We calculated the band gap and effective electron mass of 9 crystals that contain lithium with LDA, using GPAW 26.7.0, and the results are collected in the following table. All structures used here were relaxed beforehand with PBEsol.

\begin{tabular}{lrrr}
\hline
crystal & structure & band gap (eV) & electron mass (mₑ) \\
\hline
LiAg3S2 & Ibam & 1.39 & 0.288 \\
Li8TeO3 & Pm-3m & 1.65 & 0.544 \\
LiClO4 & P4\_2/nmc & 5.42 & 0.686 \\
Li2TaNbO6 & P4/m & 1.97 & 0.440 \\
Li2PbO3 & Cmc2\_1 & 1.07 & 0.439 \\
Li4PC2N3 & Amm2 & 1.88 & 0.682 \\
LiYO2 & I4\_1/amd & 4.33 & 0.483 \\
KLiCdTe2 & I-4m2 & 1.19 & 0.138 \\
Li2TaNbO6 & R3 & 3.45 & 1.202 \\
\hline
\end{tabular}

The band gap tends to be larger where the effective electron mass is larger, although the trend is not strict. An exception is Li8TeO3: its effective electron mass (0.544 mₑ) is larger than that of Li2TaNbO6 (P4/m) (0.440 mₑ), yet its band gap (1.65 eV) is smaller than that of Li2TaNbO6 (P4/m) (1.97 eV). The mean effective electron mass is 0.632 mₑ for the 6 crystals that contain oxygen and 0.369 mₑ for the rest of the set. For LiClO4 and Li4PC2N3, the effective electron mass is almost equal (0.686 mₑ and 0.682 mₑ), but the band gap is 5.42 eV and 1.88 eV, respectively.

The band gaps reported here were calculated with LDA, which usually yields values smaller than those measured.